# Crystals of three elements: calculated densities of states at the Fermi level

The table below lists the densities of states at the Fermi level of 11 crystals of three elements, calculated with AM05 in VASP. The structures entering these calculations had been optimized with PBEsol. The values of the mean atomic mass derive from the formula of each crystal, not from the calculations.

```
crystal   structure  mean atomic mass (u)  DOS at the Fermi level (states/eV per atom)
CoNi3Ge4         R3                 65.69                                         0.59
PdPtGe2      Pmc2_1                111.69                                         0.29
CoCu4Ru      P4/mmm                 69.03                                         1.37
Cd3SeS2       P-3m1                 80.05                                         0.10
CoPd3Si4         Pm                 61.32                                         0.27
CoNi3Si4         R3                 43.42                                         0.24
CoRuSi4      P4/mmm                 45.39                                         0.41
V4CoRu       P4/mmm                 60.63                                         1.58
CoNi3Sn4         R3                 88.73                                         0.56
TaNbC2        P-6m2                 74.47                                         0.80
Al4CoNi3         R3                 42.87                                         0.68
```

Of all entries, V4CoRu shows the highest density of states at the Fermi level, 1.58 states/eV per atom, and Cd3SeS2 the lowest, 0.10 states/eV per atom. Within this set, the density of states at the Fermi level does not vary in any consistent way with the mean atomic mass. The 3 crystals that contain ruthenium have a mean density of states at the Fermi level of 1.12 states/eV per atom, compared with 0.44 states/eV per atom for the remainder.